I calculated the longitudinal speed of sound and heat capacity at 300 K of 10 crystals that contain oxygen with PET-OMAD-S, using UPET 0.3.1, and collect the results in the table below.

| crystal | longitudinal speed of sound (km/s) | isobaric heat capacity at 300 K (J/(K·mol of atoms)) |
|---|---|---|
| ZrGeO4 (I4_1/a) | 7.452 | 18 |
| HfO2 (P2_1/c) | 5.588 | 19 |
| Zn2SeO (P-4m2) | 4.767 | 22 |
| LiNbO3 (R-3) | 5.474 | 20 |
| BeO (wurtzite) | 11.511 | 13 |
| CaSnB2O6 (R-3) | 6.947 | 16 |
| CaMgGe2O6 (R-3) | 6.932 | 19 |
| BaW2PbO8 (I-4) | 3.571 | 20 |
| GeO2 (rutile) | 8.050 | 18 |
| BiVO4 (I4_1/a) | 5.230 | 20 |

The calculated longitudinal speed of sound is lowest for BaW2PbO8, with 3.571 km/s, and highest for BeO, with 11.511 km/s. Crystals with a higher longitudinal speed of sound tend to have a lower heat capacity at 300 K, although the trend is not strict. The trend breaks down for GeO2 relative to CaSnB2O6. Its longitudinal speed of sound is higher, at 8.050 km/s against 6.947 km/s, but its heat capacity at 300 K is higher, at 18 J/(K·mol of atoms) against 16 J/(K·mol of atoms).